# Calculated net spin moment per atom and density of states near the Fermi level of films with (110) faces

The table below lists the net spin moment per atom and density of states near the Fermi level of 7 films with (110) faces, calculated with PBE in SIESTA.

```
crystal	crystal structure	film	net moment per atom (μB)	DOS within 0.2 eV of the Fermi level (states/eV per atom)
Al2CoRh(110)	P4/mmm	6.2 Å	0.06	0.604
TiCoMo2Si2(110)	–	8 Å, Ti at the surface	0.13	0.823
MnAlInCu(110)	P4mm	6.3 Å	0.79	0.636
Co2CuAg(110)	P4mm	7.6 Å	0.86	0.715
MnNiSb(110)	half-Heusler	4.2 Å	1.34	0.680
Nb3Mn2(110)	–	12 Å, Mn at the surface	1.41	1.173
FeNi(110)	P4/mmm	5.3 Å	1.75	1.020
```

The net spin moment per atom ranges from 0.06 μB for Al2CoRh(110) to 1.75 μB for FeNi(110). Crystals with a larger net spin moment per atom tend to have a higher density of states near the Fermi level as well, although the relation is not strict. Not every pair follows the trend, however. MnNiSb(110) has a larger net spin moment per atom than TiCoMo2Si2(110), with 1.34 μB compared with 0.13 μB, but its density of states near the Fermi level of 0.680 states/eV per atom is lower than the 0.823 states/eV per atom of TiCoMo2Si2(110).